Runs in UPET with PET-OMat-S gave the density and volume per atom of the 9 crystals that contain oxygen listed in the table. Unlike the other columns, the mean atomic mass followed directly from the formula.

```
crystal	density (g/cm³)	mean atomic mass (u)	volume per atom (Å³)
NiSb2O6 (P-31m)	6.2	44	11.9
K2NiO2 (I4/mmm)	2.7	34	20.6
Mg2SiGeO6 (Cm)	3.6	25	11.3
CeTeO (P3m1)	6.2	95	25.4
La2ScRuO6 (P4/mmm)	6.6	52	13.0
Li2CrO3 (Cc)	3.7	19	8.5
HfTiPb2O6 (P4/mmm)	9.1	74	13.5
BaCrO2 (P4/mmm)	5.6	55	16.4
Hf2WGeO8 (P2)	7.2	62	14.3
```

- In most cases, a crystal with a higher mean atomic mass also showed a higher density.
- Against this tendency, the density of K2NiO2 (2.7 g/cm³) was lower than that of Li2CrO3 (3.7 g/cm³), even though K2NiO2 had the higher mean atomic mass (34 u against 19 u).
- K2NiO2 had heavier atoms than Li2CrO3 and was still less dense. This followed entirely from the larger volume per atom, 20.6 Å³ compared with 8.5 Å³, since density is mean atomic mass over volume per atom.
- The comparison of CeTeO with Hf2WGeO8 likewise gave an exception. With 95 u, CeTeO had the higher mean atomic mass (62 u for Hf2WGeO8), but its density (6.2 g/cm³) was lower than that of Hf2WGeO8 (7.2 g/cm³).
- Density is mean atomic mass divided by volume per atom. The atoms of CeTeO were heavier than those of Hf2WGeO8, but they also occupied more space, 25.4 Å³ against 14.3 Å³. The larger volume made CeTeO the less dense crystal.